**Comparing surface energy and mean nearest-neighbour distance across films with (11-20) faces**

We use MACE with MACE-MPA-0 to calculate the surface energy and mean nearest-neighbour distance of 15 films with (11-20) faces. The table shows the results.

| crystal | crystal structure | film | surface energy (J/m²) | mean nearest-neighbour distance (Å) |
|---|---|---|---|---|
| CoPt(11-20) | WC type | 6.7 Å | 2.0 | 2.49 |
| MgNiO2(11-20) | R-3m | 9.0 Å | 1.9 | 2.06 |
| GaAs(11-20) | wurtzite | 10.0 Å | 0.5 | 2.47 |
| AlCo(11-20) | R-3m | 6.7 Å | 1.8 | 2.41 |
| CaEu(11-20) | WC type | 5.8 Å | 0.4 | 3.90 |
| BaTiNi2Sb2(11-20) | R3m | 8.5 Å | 0.9 | 2.55 |
| CaAlCuSb2(11-20) | P3m1 | 6.6 Å | 0.5 | 2.69 |
| NbAlN2(11-20) | R-3m | 5.7 Å | 2.0 | 1.99 |
| GaInSb2(11-20) | R3m | 11.4 Å | 0.4 | 2.71 |
| AlAuO2(11-20) | P6_3/mmc | 4.4 Å | 1.2 | 1.88 |
| YAlO3(11-20) | R-3c | 5.3 Å | 1.0 | 1.92 |
| HfNbCrN3(11-20) | P3m1 | 6.3 Å | 2.1 | 2.06 |
| CdS(11-20) | wurtzite | 6.3 Å | 0.3 | 2.52 |
| K4ZnSeC(11-20) | R3m | 11.1 Å | 0.2 | 2.61 |
| Si3C(11-20) | R3m | 5.1 Å | 1.1 | 1.99 |

- The largest mean nearest-neighbour distance we find is that of CaEu(11-20), 3.90 Å, and the smallest mean nearest-neighbour distance is that of AlAuO2(11-20), 1.88 Å.
- Most crystals follow one pattern here: the higher the surface energy, the smaller the mean nearest-neighbour distance.
- Compared with YAlO3(11-20), CoPt(11-20) goes against the trend. It has a higher surface energy, 2.0 J/m² instead of 1.0 J/m², and still its mean nearest-neighbour distance of 2.49 Å is larger than the 1.92 Å of YAlO3(11-20).